# Data on crystals of space group P4/mmm that contain oxygen: net spin moment per atom and volume per atom

The values in this table are calculated net spin moment per atom and volume per atom for 8 crystals of space group P4/mmm that contain oxygen, obtained with PBE as implemented in Quantum ESPRESSO.

```
crystal    net moment per atom (μB)  volume per atom (Å³)
MnCuO2                          0.0                  10.5
LuTiAl2O6                       0.1                   9.7
Ca2TiCrO6                       0.2                  11.2
Mg6CdFeO8                       0.3                  10.4
BaSrRu2O6                       0.4                  12.9
Ba2MnNiO6                       0.4                  12.4
Sr2MnCoO6                       0.6                  11.3
MnCdO2                          1.2                  12.5
```

Where the volume per atom is larger, the net spin moment per atom is mostly larger too. The tendency does not hold for BaSrRu2O6 and Sr2MnCoO6. Although the volume per atom of BaSrRu2O6, 12.9 Å³, is larger than that of Sr2MnCoO6, 11.3 Å³, its net spin moment per atom of 0.4 μB is smaller than the 0.6 μB of Sr2MnCoO6. Although their volumes per atom are close (12.4 Å³ for Ba2MnNiO6, 12.5 Å³ for MnCdO2), the net spin moment per atom of Ba2MnNiO6 is 0.4 μB and that of MnCdO2 is 1.2 μB. BaSrRu2O6 has the largest volume per atom, 12.9 Å³, while LuTiAl2O6 has the smallest, 9.7 Å³.